Using VASP with PBE, we calculated the maximum zone-centre phonon frequency without LO shift, elastic constant C33 and minimum optical phonon frequency of 9 crystals that contain nitrogen. The table summarises these values. Unlike the other columns, the mean atomic mass needs no calculation of the crystal. The formula fixes it.

```json
[
  {"crystal": "NbN (I4_1md)", "max. phonon at Γ, no LO shift (cm⁻¹)": 570.53, "C33 (GPa)": 610.2, "mean atomic mass (u)": 53, "min. optical phonon at Γ (cm⁻¹)": 215.2},
  {"crystal": "GaInB2N4 (P-42m)", "max. phonon at Γ, no LO shift (cm⁻¹)": 882.60, "C33 (GPa)": 430.0, "mean atomic mass (u)": 33, "min. optical phonon at Γ (cm⁻¹)": 174.8},
  {"crystal": "Sc4InN5 (I4/m)", "max. phonon at Γ, no LO shift (cm⁻¹)": 534.37, "C33 (GPa)": 340.6, "mean atomic mass (u)": 36, "min. optical phonon at Γ (cm⁻¹)": 160.7},
  {"crystal": "ZrHfCN (P3m1)", "max. phonon at Γ, no LO shift (cm⁻¹)": 682.35, "C33 (GPa)": 528.0, "mean atomic mass (u)": 74, "min. optical phonon at Γ (cm⁻¹)": 156.5},
  {"crystal": "YSc2N3 (P-3m1)", "max. phonon at Γ, no LO shift (cm⁻¹)": 602.92, "C33 (GPa)": 382.0, "mean atomic mass (u)": 37, "min. optical phonon at Γ (cm⁻¹)": 143.8},
  {"crystal": "Zr5CN4 (I4/mmm)", "max. phonon at Γ, no LO shift (cm⁻¹)": 541.42, "C33 (GPa)": 509.0, "mean atomic mass (u)": 52, "min. optical phonon at Γ (cm⁻¹)": 118.3},
  {"crystal": "InBAsN (P3m1)", "max. phonon at Γ, no LO shift (cm⁻¹)": 886.99, "C33 (GPa)": 289.6, "mean atomic mass (u)": 54, "min. optical phonon at Γ (cm⁻¹)": 92.0},
  {"crystal": "YAlIn2N4 (P3m1)", "max. phonon at Γ, no LO shift (cm⁻¹)": 738.32, "C33 (GPa)": 212.4, "mean atomic mass (u)": 50, "min. optical phonon at Γ (cm⁻¹)": 58.8},
  {"crystal": "LiRuN (P6_3mc)", "max. phonon at Γ, no LO shift (cm⁻¹)": 618.59, "C33 (GPa)": 84.7, "mean atomic mass (u)": 41, "min. optical phonon at Γ (cm⁻¹)": 50.4}
]
```

There is a general tendency for the elastic constant C33 to be higher in crystals whose minimum optical phonon frequency is higher. Not every pair follows this. Although Sc4InN5 has a higher minimum optical phonon frequency than Zr5CN4 (160.7 cm⁻¹ against 118.3 cm⁻¹), its elastic constant C33 is lower (340.6 GPa against 509.0 GPa). The highest elastic constant C33 in the table belongs to NbN (610.2 GPa). The lowest elastic constant C33 belongs to LiRuN (84.7 GPa).